Computed effective electron mass and mean nearest-neighbour distance of crystals that contain silicon

For 10 crystals that contain silicon, effective electron mass and mean nearest-neighbour distance were computed with PBE, using the unnamed plane-wave code, and are collected below. Mean atomic mass comes from the chemical formula, not from the calculations.

| crystal | structure | electron mass (mₑ) | mean atomic mass (u) | mean nearest-neighbour distance (Å) |
|---|---|---|---|---|
| SiSn3O8 | P2/m | 0.208 | 43 | 1.96 |
| Si3Ge | P3m1 | 0.284 | 39 | 2.39 |
| HfSi2GeO8 | I-4m2 | 0.360 | 36 | 1.71 |
| In2Si2O7 | C2/m | 0.350 | 36 | 1.73 |
| Si3SnO8 | P2/m | 0.390 | 28 | 1.83 |
| YScSi2O7 | C2 | 2.061 | 27 | 1.74 |
| Sc2Si2O7 | C2/m | 2.065 | 23 | 1.72 |
| Si2GeCO8 | C2 | 0.631 | 22 | 1.54 |
| Si3N4 | P31c | 0.711 | 20 | 1.74 |
| SiO2 | P6_322 | 0.564 | 20 | 1.62 |

As a rule, though with exceptions, the mean atomic mass is lower in crystals whose effective electron mass is larger. An exception is YScSi2O7 against SiO2. Its effective electron mass is larger (2.061 mₑ against 0.564 mₑ), yet its mean atomic mass is higher (27 u against 20 u). Of all entries, Sc2Si2O7 comes out with the largest effective electron mass (2.065 mₑ) and SiSn3O8 with the smallest effective electron mass (0.208 mₑ). Calculations of this type leave open whether all these crystals can be made, and a number of them exist only on paper.